Below are the calculated density of states near the Fermi level and elastic constant C44 of 13 crystals that contain aluminium. The calculations used PBEsol as implemented in the unnamed code.

| crystal | DOS within 0.2 eV of the Fermi level (states/eV per atom) | C44 (GPa) |
|---|---|---|
| TiAl2Ir (I-4m2) | 0.460 | 86.7 |
| AlRu (NiAs type) | 0.552 | 122.6 |
| AlCo2W (P4/mmm) | 0.453 | 184.3 |
| TaAlCuAg (P4mm) | 0.296 | 105.4 |
| TiTaAl5Mo (P4/mmm) | 0.618 | 92.4 |
| AlWC2 (P3m1) | 0.425 | 54.2 |
| Hf2NbAlN4 (I-4m2) | 0.223 | 132.3 |
| ThAl4C4 (I4/m) | 0.100 | 98.2 |
| BaMgAl3 (I-4m2) | 0.358 | 46.3 |
| MnAl (P4/mmm) | 0.538 | 135.3 |
| SrAl2Ag (P4/mmm) | 0.317 | 47.2 |
| Th2Al (I4/mcm) | 0.998 | 42.3 |
| Hf2Al3Pd (R-3m) | 0.888 | 79.2 |

Sorting the crystals by elastic constant C44 does not bring any clear order into their densities of states near the Fermi level. The density of states near the Fermi level ranges from 0.100 states/eV per atom for ThAl4C4 to 0.998 states/eV per atom for Th2Al.